Calculated band gap, electron affinity and ionisation energy for films that contain selenium

Here we look at 9 films that contain selenium. The table shows their band gap, electron affinity and ionisation energy. We calculated these values with rVV10, using VASP 6.6.1. Keep in mind how the structures were prepared. They were relaxed earlier with PBE.

```
crystal           crystal structure                     film  band gap (eV)  electron affinity (eV)  ionisation energy (eV)
CdSe(10-10)                       –   8 Å, Se at the surface           1.16                     4.6                     5.8
Lu2Sc2SeO5(001)                   –  12 Å, Se at the surface           0.47                     4.5                     5.0
LaCuSeO(100)                 P4/nmm                    4.1 Å           0.92                     3.2                     4.1
PbSe(110)                 rock salt                    8.8 Å           1.01                     3.8                     4.8
In2SeS2(100)                     C2                   19.8 Å           0.35                     5.7                     6.0
Sc2GeTe3Se(010)                Imm2                    8.8 Å           0.51                     4.2                     4.7
Cd2SeS(10-10)                     –    8 Å, S at the surface           1.32                     4.7                     6.1
Sc2GeTe2Se2(100)               Imm2                    5.7 Å           0.70                     4.2                     4.9
Cd2TeSe(10-10)                    –   8 Å, Te at the surface           0.82                     4.3                     5.2
```

Now compare the ionisation energy with the electron affinity. Crystals with a higher ionisation energy mostly have a larger electron affinity as well. This is a tendency, not a strict rule. Take PbSe(110) and Sc2GeTe3Se(010) as a counterexample. Their ionisation energy values are 4.8 eV and 4.7 eV. Their electron affinity values are 3.8 eV and 4.2 eV. So PbSe(110) has the higher ionisation energy, but its electron affinity is smaller. Some crystals contain cadmium. There are 3 of them. On average, their ionisation energy is 5.7 eV. For the others, the average is 4.9 eV.